Reflectance at 589 nm and extinction coefficient at 193 nm of crystals that contain phosphorus

Listed here are 10 crystals that contain phosphorus together with their reflectance at 589 nm and extinction coefficient at 193 nm. The calculations used r2SCAN (shifted to the HSE06 gap) as implemented in VASP. Only the mean atomic mass is not calculated. It is fixed by the formula.

<table>
<tr><th>crystal</th><th>structure</th><th>reflectance at 589 nm (%)</th><th>extinction coefficient at 193 nm</th><th>mean atomic mass (u)</th></tr>
<tr><td>BaHfP2O8</td><td>P-3m1</td><td>6</td><td>0.0</td><td>42.1</td></tr>
<tr><td>Ba3P2S8</td><td>P-3m1</td><td>15</td><td>1.1</td><td>56.2</td></tr>
<tr><td>Ba3AsPS8</td><td>P3m1</td><td>16</td><td>1.2</td><td>59.6</td></tr>
<tr><td>Si2PN3</td><td>P2_1</td><td>20</td><td>1.4</td><td>21.5</td></tr>
<tr><td>Sc2In2P3F3</td><td>C2</td><td>31</td><td>1.6</td><td>46.9</td></tr>
<tr><td>Ge2PN3</td><td>P2_1</td><td>27</td><td>1.7</td><td>36.4</td></tr>
<tr><td>MgGeP2</td><td>I-42d</td><td>28</td><td>2.6</td><td>39.7</td></tr>
<tr><td>CdSnP2</td><td>P-4m2</td><td>31</td><td>2.6</td><td>73.3</td></tr>
<tr><td>CdSiP2</td><td>P-4m2</td><td>27</td><td>2.8</td><td>50.6</td></tr>
<tr><td>AlGa4In3P8</td><td>Pm</td><td>28</td><td>3.0</td><td>56.1</td></tr>
</table>

The highest extinction coefficient at 193 nm in the table belongs to AlGa4In3P8, at 3.0, and the lowest to BaHfP2O8, at 0.0. As a rule, the entries with a higher extinction coefficient at 193 nm are also those with a higher reflectance at 589 nm. Compare CdSiP2 with Sc2In2P3F3. CdSiP2 has the higher extinction coefficient at 193 nm, 2.8 against 1.6, and still its reflectance at 589 nm of 27 % is lower than the 31 % of Sc2In2P3F3. For the 3 entries that contain barium, the mean extinction coefficient at 193 nm comes to 0.8, while the rest come to 2.2.